Crystals of space group Pmm2: calculated formation energy and maximum atomic spin moment

Calculated values of formation energy and maximum atomic spin moment are reported here for 6 crystals of space group Pmm2. They were obtained with CP2K 2026.2 at the PBEsol level. We note that the mean atomic mass follows from the composition and was not computed.

\begin{tabular}{lrrr}
\hline
crystal & mean atomic mass (u) & formation energy (eV/atom) & max. spin moment of an atom (μB) \\
\hline
ZrHf2VO8 & 52.26 & -3.1220 & 1.050 \\
NbVWMoO10 & 41.69 & -2.2301 & 0.761 \\
KVSO & 34.52 & -1.3712 & 2.192 \\
KVTeO & 58.41 & -1.1038 & 2.605 \\
TiGa2InSb4 & 98.65 & 0.0544 & 1.087 \\
CoRu3 & 90.54 & 0.0792 & 0.629 \\
\hline
\end{tabular}

The formation energy ranges from -3.1220 eV/atom for ZrHf2VO8 to 0.0792 eV/atom for CoRu3. In most cases, a crystal whose mean atomic mass is higher also has a formation energy that is higher. The trend does not hold for ZrHf2VO8 and KVSO. The mean atomic mass is higher for ZrHf2VO8 (52.26 u) than for KVSO (34.52 u), but the formation energy of ZrHf2VO8, -3.1220 eV/atom, is lower than the -1.3712 eV/atom of KVSO.